### Calculated values of mean nearest-neighbour distance and surface energy, films with (10-10) faces

For 9 films with (10-10) faces, the mean nearest-neighbour distance and surface energy were calculated with PET-MAD-S 1.6 in UPET 0.3.1. The results are given below.

| crystal | crystal structure | film | mean nearest-neighbour distance (Å) | surface energy (J/m²) |
|---|---|---|---|---|
| Li2HfF6(10-10) | P-31m | 4.3 Å | 1.93 | 0.4 |
| Sc2GaN3(10-10) | P-3m1 | 5.4 Å | 1.95 | 2.3 |
| Li2SnF6(10-10) | P-31m | 17.5 Å | 1.96 | 0.4 |
| Hf2TiC3(10-10) | P-3m1 | 5.6 Å | 2.07 | 3.9 |
| Ti3Be2Ga(10-10) | P-3m1 | 7.3 Å | 2.45 | 2.2 |
| PtAs(10-10) | NiAs type | 13.4 Å | 2.58 | 0.7 |
| PtIr(10-10) | R-3m | 4.0 Å | 2.61 | 2.1 |
| La2CdPd4Pb(10-10) | P-3m1 | 12.1 Å | 2.81 | 1.3 |
| AuSn(10-10) | NiAs type | 11.3 Å | 2.81 | 0.7 |

The data give no clear connection between surface energy and mean nearest-neighbour distance.